The table lists the formation energy and density of states near the Fermi level of 9 crystals that contain nickel. All values were calculated with PBE in GPAW 26.7.0.

```
crystal,formation energy (eV/atom),DOS within 0.2 eV of the Fermi level (states/eV per atom)
NiCu (C2/m),0.04,1.08
Mn4Ni5Pt (P4/mmm),-0.04,0.86
MnNi (CsCl type),-0.03,0.76
Ga2Ni3Sn2 (Cm),-0.25,0.48
NiCuAgSn (Pmn2_1),0.01,0.44
NiPtSiGe (P2_1),-0.30,0.41
Ni4Si3Ge (R3),-0.32,0.36
Ni2Pd2SiGe3 (Pm),-0.40,0.32
AlNi (P2_13),-0.63,0.30
```

For density of states near the Fermi level, NiCu stands at the top with 1.08 states/eV per atom. AlNi stands at the bottom with 0.30 states/eV per atom. Density of states near the Fermi level and formation energy mostly rise together. A higher density of states near the Fermi level usually comes with a higher formation energy.

Mn4Ni5Pt and NiCuAgSn go against this trend. The density of states near the Fermi level of Mn4Ni5Pt is higher (0.86 states/eV per atom against 0.44 states/eV per atom). Yet its formation energy is lower: -0.04 eV/atom against 0.01 eV/atom. For the 3 crystals that contain germanium, the density of states near the Fermi level averages 0.36 states/eV per atom. The remaining crystals average 0.65 states/eV per atom.